Crystals that contain nickel: calculated densities of states near the Fermi level

The table below lists the densities of states near the Fermi level of 20 crystals that contain nickel, calculated with PBE in VASP 6.6.1. Structural relaxation had been carried out beforehand using LDA. The values of the mean atomic mass derive from the formula of each crystal, not from the calculations.

```
crystal,structure,DOS within 0.2 eV of the Fermi level (states/eV per atom),mean atomic mass (u)
TaAl2Ni,I-4m2,0.75,73
FeCoNi2B4,Pm,0.39,34
NiPd,R-3m,1.49,83
NiGe,Pnma,0.29,66
TiCoNiSi6,I4mm,0.33,37
InNi4Sb,P-6m2,0.61,79
NiPtGe2,Pmc2_1,0.28,100
NiIrGe2,Pmc2_1,0.30,99
NiCu2Sn,Pm,0.43,76
NiMo2B2,Immm,0.36,54
NiPdGe2,Pmc2_1,0.29,78
LaNiSi,I4_1md,0.75,75
Ni2SiGe,P2_1,0.35,55
TiNi,Cmcm,0.67,53
NiPtSi2,Pmc2_1,0.24,77
CoNiGe2,Pmc2_1,0.33,66
NiPt2RuSi2,R-3m,0.89,101
NiPt2IrSi2,R-3m,0.60,116
Ni3Sn2Sb2,C2/m,0.40,94
NiSe,NiAs type,0.60,69
```

No clear relation between the mean atomic mass and the density of states near the Fermi level is apparent in these data. A similar mean atomic mass does not imply a similar density of states near the Fermi level, as NiPtGe2 (100 u, 0.28 states/eV per atom) and NiPt2RuSi2 (101 u, 0.89 states/eV per atom) show. Among the crystals considered, NiPd has the highest density of states near the Fermi level (1.49 states/eV per atom) and NiPtSi2 the lowest (0.24 states/eV per atom).